# Calculated band gaps of crystals that contain magnesium

This table gives the band gaps of 8 crystals that contain magnesium. The figures were calculated, using PBE0@PBE within GPAW. Before these calculations, the structures were relaxed using PBEsol, which is not the method used for the values here. The mean atomic mass is simply read off from the formula of each crystal, not obtained from the calculations.

```json
[
  {"crystal": "Mg6Te5Se", "structure": "P-3m1", "band gap (eV)": 1.7, "mean atomic mass (u)": 72},
  {"crystal": "LiMgBi", "structure": "half-Heusler", "band gap (eV)": 1.8, "mean atomic mass (u)": 80},
  {"crystal": "Mg6P3BrCl2", "structure": "R32", "band gap (eV)": 2.6, "mean atomic mass (u)": 32},
  {"crystal": "CsKMgTe2", "structure": "P-4m2", "band gap (eV)": 2.8, "mean atomic mass (u)": 90},
  {"crystal": "MgIn2Se2S2", "structure": "C2", "band gap (eV)": 3.1, "mean atomic mass (u)": 68},
  {"crystal": "CsKMgS2", "structure": "P-4m2", "band gap (eV)": 3.8, "mean atomic mass (u)": 52},
  {"crystal": "MgZn3S4", "structure": "Pm", "band gap (eV)": 4.3, "mean atomic mass (u)": 44},
  {"crystal": "Cs2Mg2I3Cl3", "structure": "Pm", "band gap (eV)": 5.6, "mean atomic mass (u)": 80}
]
```

Of the crystals listed, Cs2Mg2I3Cl3 has the largest band gap (5.6 eV) and Mg6Te5Se the smallest (1.7 eV). Knowing the mean atomic mass of a crystal here tells us little about its band gap. Averaged over the 3 crystals that contain caesium, the band gap is 4.1 eV. For the remaining crystals it is 2.7 eV.